Below are the shear modulus, elastic constant C44, longitudinal speed of sound and density of 8 crystals that contain magnesium, all computed with PBEsol using VASP 6.6.1.

| crystal | shear modulus (GPa) | C44 (GPa) | longitudinal speed of sound (km/s) | density (g/cm³) |
|---|---|---|---|---|
| Mg6CdO7 (I4/mmm) | 100 | 108 | 8.120 | 4.4 |
| SrMgTe2 (R-3m) | 23 | 27 | 3.832 | 5.0 |
| Rb2BaMgP2O8 (P-3m1) | 40 | 27 | 5.395 | 4.5 |
| NaMgAs (P4/nmm) | 21 | 16 | 4.627 | 3.0 |
| MgHfAs2 (I-42d) | 11 | 13 | 3.620 | 5.4 |
| BaMg2Tl (Heusler) | 13 | 13 | 2.751 | 5.8 |
| MgBeCd2Te4 (P3m1) | 15 | 12 | 3.468 | 5.2 |
| MgHg2Te2S (P3m1) | 13 | 12 | 3.077 | 6.4 |

At 6.4 g/cm³, the density of MgHg2Te2S is the highest in the table. At 3.0 g/cm³, that of NaMgAs is the lowest. Crystals with a higher longitudinal speed of sound mostly have a lower density. One exception is Mg6CdO7 compared with NaMgAs: a higher longitudinal speed of sound (8.120 km/s against 4.627 km/s), but a higher density (4.4 g/cm³ against 3.0 g/cm³). Averaged over the 3 crystals that contain tellurium, the density is 5.5 g/cm³. For the others it is 4.6 g/cm³.